Below are the distance to the site's neighbours, change in volume per atom and substitution energy of 13 gold-doped crystals, all calculated with PET-OMat-S using UPET.

\begin{tabular}{lrrrrr}
\hline
crystal & crystal structure & defect & mean distance to neighbours (Å) & change in volume (\%) & substitution energy (eV) \\
\hline
ZnS & P6\_3mc & Au-doped, cell of 32 atoms & 2.47 & 1.03 & 2.42 \\
TaCo4Mo & F-43m & Au-doped, cell of 24 atoms & 2.48 & 2.99 & 1.08 \\
CoNi2Si6 & P-3m1 & Au-doped, cell of 36 atoms & 2.51 & 3.28 & 2.62 \\
Co3NiSi8 & Cmmm & Au-doped, cell of 24 atoms & 2.51 & 4.39 & 2.05 \\
NiSi2 & fluorite & Au-doped, cell of 24 atoms & 2.53 & 4.21 & 2.34 \\
LaCu2Ge2 & I4/mmm & Au-doped, cell of 25 atoms & 2.59 & 1.67 & -0.14 \\
ZrCuSi2 & P4/nmm & Au-doped, cell of 32 atoms & 2.60 & 1.35 & 0.33 \\
Ti2AlPt2P & R3m & Au-doped, cell of 24 atoms & 2.65 & 0.94 & 1.62 \\
PtSi & Pnma & Au-doped, cell of 32 atoms & 2.74 & 0.90 & 1.80 \\
Ga5Pd & I4/mcm & Au-doped, cell of 24 atoms & 2.78 & 1.90 & 1.22 \\
AlPd & P2\_13 & Au-doped, cell of 32 atoms & 2.84 & 0.68 & 0.88 \\
LaCu4Pd & R3m & Au-doped, cell of 24 atoms & 2.86 & 0.90 & 0.44 \\
InAg & WC type & Au-doped, cell of 36 atoms & 3.15 & -0.01 & -0.33 \\
\hline
\end{tabular}

The largest distance to the site's neighbours in the table belongs to Au-doped InAg (3.15 Å), the smallest to Au-doped ZnS (2.47 Å). Crystals with a larger change in volume per atom mostly have a smaller distance to the site's neighbours.

Au-doped NiSi2 does not follow this: its change in volume per atom is larger than that of Au-doped ZnS (4.21 % against 1.03 %), yet its distance to the site's neighbours is larger (2.53 Å against 2.47 Å). Averaged over the 3 crystals that contain cobalt, the distance to the site's neighbours is 2.50 Å. For the rest it is 2.72 Å.